# Results on density, volume per atom, effective electron mass and band gap for crystals of space group Fm-3m

Calculations with SIESTA 5.4.2 at the optB88-vdW level have now been completed for 8 crystals of space group Fm-3m, and the table gives their density, volume per atom, effective electron mass and band gap.

| crystal | density (g/cm³) | volume per atom (Å³) | electron mass (mₑ) | band gap (eV) |
|---|---|---|---|---|
| Ca2RuH6 | 3.4 | 10.31 | 0.709 | 2.47 |
| Ba2TiSnO6 | 6.4 | 13.87 | 0.444 | 2.38 |
| Ba2HfTiO6 | 7.2 | 13.85 | 0.650 | 2.38 |
| Ba2ZrTiO6 | 6.1 | 13.93 | 0.615 | 2.31 |
| Sr2RuH6 | 4.3 | 12.14 | 0.730 | 2.23 |
| Ba2RuH6 | 4.9 | 14.34 | 1.092 | 1.87 |
| Ba2ZrPbO6 | 7.1 | 15.75 | 0.349 | 1.69 |
| Ba2TiPbO6 | 7.1 | 14.69 | 0.347 | 0.97 |

Among these crystals, Ca2RuH6 has the largest band gap (2.47 eV) and Ba2TiPbO6 the smallest (0.97 eV). As a rule, a larger band gap goes along with a smaller volume per atom in this table. Against this trend, Ba2TiSnO6 has a larger band gap than Sr2RuH6 (2.38 eV and 2.23 eV), but its volume per atom of 13.87 Å³ is larger than the 12.14 Å³ of Sr2RuH6. Along Ca2RuH6 2.47 eV, Sr2RuH6 2.23 eV, Ba2RuH6 1.87 eV, one element is replaced by the next one down its group, and the band gap goes down at each step.